## Maximum shift of a host atom, defect formation energy and outward shift of the neighbours in a set of germanium vacancies

The 11 germanium vacancies in the table below are compared by their maximum shift of a host atom, defect formation energy and outward shift of the neighbours, which were computed with VASP at the PBEsol level.

| crystal | crystal structure | defect | max. shift of a host atom (Å) | defect formation energy (eV) | mean outward shift of neighbours (Å) |
|---|---|---|---|---|---|
| SiGe5N8 | I-4 | Ge vacancy (site 2 of 2), cell of 27 atoms | 0.1 | 8.5 | -0.037 |
| Ge3PbO8 | Immm | Ge vacancy (site 1 of 2), cell of 23 atoms | 0.1 | 11.0 | 0.128 |
| Si3GeO8 | P2/m | Ge vacancy, cell of 47 atoms | 0.2 | 11.0 | 0.045 |
| Pd4SiGe | P-6 | Ge vacancy (9-fold site), cell of 35 atoms | 0.2 | 2.4 | -0.100 |
| Li4GeO4 | Cmcm | Ge vacancy, cell of 35 atoms | 0.2 | 12.5 | 0.065 |
| WSiGe | I4mm | Ge vacancy, cell of 26 atoms | 0.2 | 2.1 | -0.036 |
| SiGe2Sn3 | P3m1 | Ge vacancy (next to 1 Ge and 3 Sn), cell of 23 atoms | 0.5 | 1.3 | -0.452 |
| ZnTl2GeSe4 | I-42m | Ge vacancy, cell of 31 atoms | 0.6 | 4.2 | 0.357 |
| Si5Ge | C2/m | Ge vacancy, cell of 23 atoms | 0.8 | 3.0 | 0.152 |
| Ag2GeS3 | Cmc2_1 | Ge vacancy, cell of 35 atoms | 0.9 | 2.3 | -0.363 |
| Si2GeC | Cmm2 | Ge vacancy (site 2 of 2), cell of 31 atoms | 1.5 | 0.9 | -0.487 |

- At 0.357 Å, the outward shift of the neighbours of the Ge vacancy in ZnTl2GeSe4 is the largest in the table, whereas the Ge vacancy in Si2GeC has the smallest outward shift of the neighbours, with -0.487 Å.
- There is a tendency in the table for a higher defect formation energy to go together with a larger outward shift of the neighbours, even if not every crystal fits it.
- An example that breaks the trend is the Ge vacancy in Si3GeO8, whose defect formation energy of 11.0 eV is higher than the 3.0 eV of the Ge vacancy in Si5Ge, but whose outward shift of the neighbours of 0.045 Å is smaller than the 0.152 Å of the Ge vacancy in Si5Ge.
- Another case that goes against the trend involves the Ge vacancy in Li4GeO4 and the Ge vacancy in ZnTl2GeSe4, where the defect formation energy of the Ge vacancy in Li4GeO4 (12.5 eV) is higher than that of the Ge vacancy in ZnTl2GeSe4 (4.2 eV), while the outward shift of the neighbours of the Ge vacancy in Li4GeO4, at 0.065 Å, is smaller than that of the Ge vacancy in ZnTl2GeSe4, at 0.357 Å.